Below are maximum shift of a host atom and defect formation energy of 13 point defects in crystals that contain tellurium. We calculated them with VASP at the rev-vdW-DF2 level.

```
crystal      crystal structure                                                                        defect  max. shift of a host atom (Å)  defect formation energy (eV)
Mo2Te3S                   P3m1                                              S interstitial, cell of 25 atoms                           1.57                          1.57
MoTeSe                   P-6m2  Mo interstitial, −0.75% biaxial strain in the (0001) plane, cell of 25 atoms                           1.10                          3.18
WMoTeSe3                  P3m1                                                   W vacancy, cell of 23 atoms                           0.36                          2.97
Pt2TeSeS2                 P3m1                                             Pt interstitial, cell of 25 atoms                           0.28                          1.97
WTe2                  P6_3/mmc                                                  Te vacancy, cell of 23 atoms                           0.24                          2.84
GeBi2Te4                  R-3m                                           Bi-on-Ge antisite, cell of 28 atoms                           0.19                          0.29
GeBi2Te2Se2                R3m                             Te-on-Se antisite (6-fold site), cell of 28 atoms                           0.17                          0.51
GeBi4Te7                 P-3m1                             Ge-on-Bi antisite (site 2 of 2), cell of 36 atoms                           0.17                          0.75
BiSb3Te3Se3                R3m                                    Sb vacancy (site 2 of 3), cell of 29 atoms                           0.16                          2.18
SnBiSbTe4                  R3m                                           Sn-on-Bi antisite, cell of 28 atoms                           0.12                         -0.01
Sn2TeS3                   P3m1                    Te-on-Sn antisite (next to 3 S and 3 Te), cell of 24 atoms                           0.07                          0.92
Ga2TeSe                 P6_3mc                                           Se-on-Te antisite, cell of 32 atoms                           0.06                         -0.55
WMo3Te8                   Imm2                              W-on-Mo antisite (site 1 of 2), cell of 24 atoms                           0.00                          0.60
```

On the whole, the maximum shift of a host atom is larger in crystals whose defect formation energy is higher. The Te-on-Sn antisite in Sn2TeS3 and the Bi-on-Ge antisite in GeBi2Te4 go against this tendency. The Te-on-Sn antisite in Sn2TeS3 has the higher defect formation energy (0.92 eV against 0.29 eV), but its maximum shift of a host atom is smaller (0.07 Å against 0.19 Å). The largest maximum shift of a host atom in the table belongs to the S interstitial in Mo2Te3S, at 1.57 Å. The smallest belongs to the W-on-Mo antisite in WMo3Te8, at 0.00 Å. Defect energies are given for atoms exchanged with the pure elements. The defects themselves are neutral.